We calculated the density and mean nearest-neighbour distance of 16 crystals of space group Amm2 with PET-OMAD-S, using UPET 0.3.1, and the results are collected in the table. Unlike the other columns, the mean atomic mass needs no calculation beyond the chemical formula.

| crystal | mean atomic mass (u) | density (g/cm³) | mean nearest-neighbour distance (Å) |
|---|---|---|---|
| Al4SbP3 | 40.33 | 3.0 | 2.405 |
| AlGa3P4 | 45.01 | 3.7 | 2.357 |
| TaNbB2 | 73.87 | 11.0 | 2.137 |
| Cd4Te3Se | 113.93 | 5.8 | 2.725 |
| GaIn3AsP3 | 72.75 | 4.9 | 2.464 |
| Sc2Al3InN6 | 30.81 | 5.1 | 2.045 |
| MgScGe2 | 53.63 | 4.7 | 2.669 |
| Sc3CuAu2Si3 | 75.18 | 7.7 | 2.553 |
| Zr2TiNbSi8 | 45.66 | 5.0 | 2.527 |
| BaBC7 | 25.80 | 3.3 | 1.611 |
| TiWO5 | 44.53 | 5.7 | 1.882 |
| MgPbO2 | 65.88 | 7.7 | 2.152 |
| GaIn3AsN3 | 66.39 | 6.4 | 2.125 |
| ZrTi7Si8 | 40.69 | 4.6 | 2.599 |
| Sc3Ir2RuP3 | 79.26 | 8.9 | 2.501 |
| Si3Ge4Sn | 61.69 | 4.5 | 2.425 |

If we compare the density with the mean atomic mass, we find that the two rise together for the most part. Sc2Al3InN6 does not fit this tendency: its density is higher than that of Si3Ge4Sn (5.1 g/cm³ against 4.5 g/cm³), yet its mean atomic mass is lower (30.81 u against 61.69 u). One might expect Si3Ge4Sn to be denser than Sc2Al3InN6, given its heavier atoms. They occupy more space, however (22.90 Å³ per atom compared with 10.12 Å³), and because density is mean atomic mass over volume per atom, that is enough to make Si3Ge4Sn the less dense crystal. Another case runs against the tendency. TaNbB2 has a higher density than Cd4Te3Se, 11.0 g/cm³ compared with 5.8 g/cm³, but its mean atomic mass of 73.87 u is lower than the 113.93 u found for Cd4Te3Se. Density is the mean atomic mass over the volume per atom. The atoms of Cd4Te3Se are heavier than those of TaNbB2, but the volume per atom is larger by more, 32.67 Å³ against 11.18 Å³, and so Cd4Te3Se ends up less dense. No crystal in the table exceeds TaNbB2 in density, which reaches 11.0 g/cm³ there, and none falls below Al4SbP3, at 3.0 g/cm³.